**Formation energies of crystals of space group I-4m2**

Using SIESTA at the PBE level, we obtain the formation energies for 11 crystals of space group I-4m2. The table below summarizes them. The mean atomic mass does not come from the calculations. It follows directly from the formula.

| crystal | mean atomic mass (u) | formation energy (eV/atom) |
|---|---|---|
| Ga2InBi3 | 146.9 | 0.0115 |
| SrZnPdPb2 | 134.8 | -0.2970 |
| GeBiSbTe4 | 130.5 | -0.0146 |
| SrZnPdSn2 | 99.4 | -0.5023 |
| SrZnPdGe2 | 80.9 | -0.5715 |
| SrZnGa2Pd | 79.8 | -0.5328 |
| In5AsP4 | 77.3 | -0.2404 |
| Ga3As2P | 65.0 | -0.3699 |
| SrZnPdSi2 | 63.1 | -0.5762 |
| Y2ScInN4 | 49.2 | -1.4189 |
| Zr2SiSnO8 | 38.1 | -2.6215 |

The table shows a general tendency for the mean atomic mass to rise as the formation energy rises. One exception concerns In5AsP4 and SrZnPdSn2: In5AsP4 has the higher formation energy, -0.2404 eV/atom compared with -0.5023 eV/atom, but its mean atomic mass, 77.3 u, is lower than the 99.4 u of SrZnPdSn2. Ga2InBi3 shows the highest formation energy in the table (0.0115 eV/atom), while Zr2SiSnO8 shows the lowest (-2.6215 eV/atom).

These calculations leave open whether each of the crystals can actually be made, and some are known only on paper.